Table of band gaps for crystals that contain oxygen

This log entry collects the band gaps of 17 crystals that contain oxygen, calculated at the r2SCAN level in VASP 6.6.1. Structures were relaxed beforehand with PBE. Unlike the other columns, the mean atomic mass was not obtained from the calculations. It follows from the formula.

```
crystal              mean atomic mass (u)  band gap (eV)
SrHf2PbO6 (I4mm)                     74.8            3.8
GaAuO2 (P3m1)                        74.7            0.0
Ba2MnHgO4 (P4/mmm)                   74.3            0.5
Sr2Hf3PbO9 (P4/mmm)                  70.8            3.5
ZrTiPb2O6 (R3m)                      64.9            3.0
Zn2HgO3 (P3m1)                       63.2            0.0
HfTiW2O8 (Cmm2)                      60.2            0.0
ZrHfO4 (C2/m)                        55.6            4.0
LaTiBiO6 (P312)                      54.6            2.0
Sr2ZrHfO6 (P4/mmm)                   54.1            4.0
KZr2BiO6 (Pmm2)                      52.7            3.7
HfMoO5 (I4mm)                        50.6            1.3
Ba2MnNiO6 (P4/mmm)                   48.4            0.0
ZrSn3O8 (P3m1)                       47.9            2.8
GaI3O9 (P6_3)                        45.7            3.7
ScAl2BiO6 (R3)                       40.4            3.4
TiSO (Cmmm)                          32.0            0.0
```

Across these crystals, band gap and mean atomic mass do not follow each other in any evident way. Among the 3 crystals that contain strontium, the mean band gap comes to 3.8 eV, while the others have a mean of 1.7 eV.